## Distance to the site's neighbours and change in volume per atom of point defects in crystals that contain magnesium

The table lists 8 point defects in crystals that contain magnesium with their distance to the site's neighbours and change in volume per atom. All values come from SevenNet-0 calculations run in SevenNet 0.13.0.

<table>
<tr><th>crystal</th><th>crystal structure</th><th>defect</th><th>mean distance to neighbours (Å)</th><th>change in volume (%)</th></tr>
<tr><td>MgCdSn2Se4</td><td>Cmmm</td><td>12.5% Cl</td><td>3.073</td><td>3.842</td></tr>
<tr><td>MgZn5O6</td><td>P3m1</td><td>F-doped, cell of 36 atoms</td><td>2.225</td><td>1.764</td></tr>
<tr><td>MgMoO4</td><td>P2/c</td><td>V-doped, cell of 24 atoms</td><td>1.815</td><td>-1.185</td></tr>
<tr><td>MgZnO2</td><td>Cm</td><td>25% Fe</td><td>2.042</td><td>0.879</td></tr>
<tr><td>Mg2SnS3</td><td>P-3m1</td><td>Br-doped, cell of 54 atoms</td><td>3.136</td><td>3.863</td></tr>
<tr><td>Mg4Te3Se</td><td>P-4m2</td><td>P-doped, cell of 32 atoms</td><td>2.502</td><td>-0.040</td></tr>
<tr><td>MgPbSeS</td><td>R3m</td><td>25% Cl</td><td>2.989</td><td>-0.374</td></tr>
<tr><td>CaMgFeH6</td><td>F-43m</td><td>Al-doped, cell of 36 atoms</td><td>1.698</td><td>5.383</td></tr>
</table>

In the table, Br-doped Mg2SnS3 has the largest distance to the site's neighbours. That value is 3.136 Å. At the other end sits Al-doped CaMgFeH6, with 1.698 Å. Sorting by change in volume per atom does not sort the distance to the site's neighbours. The two look unrelated in this set of crystals. Look at the 3 crystals that contain selenium. On average their distance to the site's neighbours is 2.855 Å. For the rest it is 2.183 Å.